The table below lists the volume per atom, formation energy and Debye temperature of 11 crystals that contain cadmium, calculated with PET-MAD-S 1.6 in UPET.

```
crystal      structure  volume per atom (Å³)  formation energy (eV/atom)  elastic Debye temperature (K)
MgCd4Se5         I-4m2                  28.3                     −0.9046                         195.47
CdSnTeS         P4/mmm                  26.6                     −0.3553                         233.54
HgCdSe2         Pmn2_1                  29.3                     −0.5089                         160.68
GaCd2CuS4        I-42m                  21.8                     −0.7619                         262.65
Mg2CdAg3         P-3m1                  18.2                     −0.1713                         239.77
CdIrSi3           I4mm                  16.2                     −0.1250                         283.42
Cd3HgTe2S2        P3m1                  30.2                     −0.5438                         148.90
CdSiAs2          I-42d                  24.0                     −0.1992                         298.95
Cd3SeS2          I-4m2                  26.5                     −0.8027                         192.57
ScCd         CsCl type                  22.0                     −0.3305                         288.25
MgCd4Te3Se2      I-4m2                  32.0                     −0.7808                         170.46
```

Of all entries, CdSiAs2 has the highest Debye temperature (298.95 K) and Cd3HgTe2S2 the lowest (148.90 K). Where the Debye temperature is higher, the volume per atom is in most cases smaller. Compared with Mg2CdAg3, CdSiAs2 has the higher Debye temperature (298.95 K against 239.77 K), but its volume per atom, 24.0 Å³, is larger than the 18.2 Å³ of Mg2CdAg3. The 4 crystals that contain selenium have a mean Debye temperature of 179.80 K, while the others average 250.78 K.